Using SevenNet-0 as implemented in SevenNet, we computed the maximum zone-centre phonon frequency without LO shift, shear modulus and transverse speed of sound of 12 crystals of space group Pmmm. The table below summarizes these values.

| crystal | max. phonon at Γ, no LO shift (cm⁻¹) | shear modulus (GPa) | transverse speed of sound (km/s) |
|---|---|---|---|
| Ti2SiSnO8 | 814.4 | 98.5 | 4.5 |
| Zr2SiSnO8 | 804.4 | 86.4 | 4.0 |
| Zr3GeO8 | 797.9 | 79.6 | 3.9 |
| Ti2NClF2 | 506.4 | 53.9 | 3.8 |
| Hf2SiSnO8 | 820.4 | 93.4 | 3.5 |
| TaNbO4 | 608.5 | 69.5 | 3.0 |
| Co2NiPd | 258.3 | 65.4 | 2.6 |
| Fe2CoNi5 | 281.5 | 52.1 | 2.4 |
| Fe2Ni5Pd | 263.6 | 52.7 | 2.4 |
| MnNi5PdPt | 259.6 | 58.5 | 2.3 |
| Fe2CoNi4Pd | 253.0 | 47.5 | 2.3 |
| FeCoPd2 | 191.0 | 39.1 | 2.0 |

As a rule, though not without exceptions, a higher shear modulus goes along with a higher maximum zone-centre phonon frequency without LO shift in this set. An exception is Co2NiPd: its shear modulus is higher than that of Fe2CoNi5 (65.4 GPa against 52.1 GPa), yet its maximum zone-centre phonon frequency without LO shift is lower (258.3 cm⁻¹ against 281.5 cm⁻¹). The series Ti2SiSnO8 98.5 GPa, Zr2SiSnO8 86.4 GPa, Hf2SiSnO8 93.4 GPa, in which a single element moves down its group, shows no monotonic change in the shear modulus.